# The elastic constant C12, transverse speed of sound and volume per atom of crystals that contain gold

This table gives the elastic constant C12, transverse speed of sound and volume per atom for 12 crystals that contain gold. The values come from calculations with PBEsol, done in VASP. The mean atomic mass in the table was not calculated. It is taken from the formula.

\begin{tabular}{lrrrrr}
\hline
crystal & structure & mean atomic mass (u) & C12 (GPa) & transverse speed of sound (km/s) & volume per atom (Å³) \\
\hline
Ti2CuAu & P4mm & 89.06 & 126.9 & 2.679 & 15.12 \\
GaAuSiSe4 & I-4 & 87.24 & 22.3 & 1.803 & 24.18 \\
LuAu2 & I4/mmm & 189.64 & 113.8 & 1.744 & 19.29 \\
Mg2AlAuTe4 & I-42m & 97.87 & 39.8 & 1.667 & 31.34 \\
BaAuBi & P6\_3/mmc & 181.09 & 52.4 & 1.598 & 31.62 \\
Zn3Au & Cu3Au type & 98.28 & 102.5 & 1.490 & 14.63 \\
Au2HgSiTe4 & I-42m & 141.63 & 47.6 & 1.423 & 30.25 \\
Au8Pt & I4/mmm & 196.76 & 152.2 & 1.220 & 16.74 \\
Au2Pb & cubic Laves & 200.38 & 93.4 & 1.205 & 20.94 \\
Au7W & Fm-3m & 195.33 & 186.2 & 1.056 & 16.83 \\
AuSn & P4/mmm & 157.84 & 89.3 & 0.695 & 21.14 \\
InAgAu & half-Heusler & 139.89 & 86.2 & 0.408 & 21.52 \\
\hline
\end{tabular}

The volume per atom and the elastic constant C12 tend to move in opposite directions. Where the volume per atom is larger, the elastic constant C12 is mostly lower. The tendency fails for BaAuBi and GaAuSiSe4. Of the two, BaAuBi has the larger volume per atom, with 31.62 Å³ against 24.18 Å³. But the elastic constant C12 of BaAuBi is higher: 52.4 GPa against 22.3 GPa. The same holds for Au7W and Zn3Au. The volume per atom of Au7W is 16.83 Å³, and that of Zn3Au is 14.63 Å³. So Au7W has the larger volume per atom. But the elastic constant C12 of Au7W is higher, with 186.2 GPa against 102.5 GPa. Of all crystals in the table, Au7W has the highest elastic constant C12, at 186.2 GPa. The lowest elastic constant C12 belongs to GaAuSiSe4, at 22.3 GPa.